# Calculated in-plane Young's modulus and mean nearest-neighbour distance for sheets that contain tellurium

Here you will find 8 sheets that contain tellurium, each with its in-plane Young's modulus and mean nearest-neighbour distance as calculated in UPET 0.3.1 at the PET-OMAD-S level.

```json
[
  {"crystal": "ReTeSe", "in-plane Young's modulus (N/m)": 59.59, "mean nearest-neighbour distance (Å)": 2.578},
  {"crystal": "Ga2TeSe", "in-plane Young's modulus (N/m)": 59.54, "mean nearest-neighbour distance (Å)": 2.498},
  {"crystal": "Al2TeSe", "in-plane Young's modulus (N/m)": 56.52, "mean nearest-neighbour distance (Å)": 2.549},
  {"crystal": "Ga3In3TeSe2S3", "in-plane Young's modulus (N/m)": 55.92, "mean nearest-neighbour distance (Å)": 2.511},
  {"crystal": "GaIn3Te2SeS", "in-plane Young's modulus (N/m)": 45.23, "mean nearest-neighbour distance (Å)": 2.576},
  {"crystal": "In2TeSe", "in-plane Young's modulus (N/m)": 41.02, "mean nearest-neighbour distance (Å)": 2.734},
  {"crystal": "In4Te2SeS", "in-plane Young's modulus (N/m)": 40.76, "mean nearest-neighbour distance (Å)": 2.651},
  {"crystal": "CdSnTeSe", "in-plane Young's modulus (N/m)": 16.76, "mean nearest-neighbour distance (Å)": 2.695}
]
```

The highest in-plane Young's modulus belongs to ReTeSe, and the lowest to CdSnTeSe. Crystals with a higher in-plane Young's modulus mostly have a smaller mean nearest-neighbour distance. ReTeSe does not fit this tendency. Its in-plane Young's modulus is higher than that of Ga3In3TeSe2S3 (59.59 N/m against 55.92 N/m), yet its mean nearest-neighbour distance is larger (2.578 Å against 2.511 Å).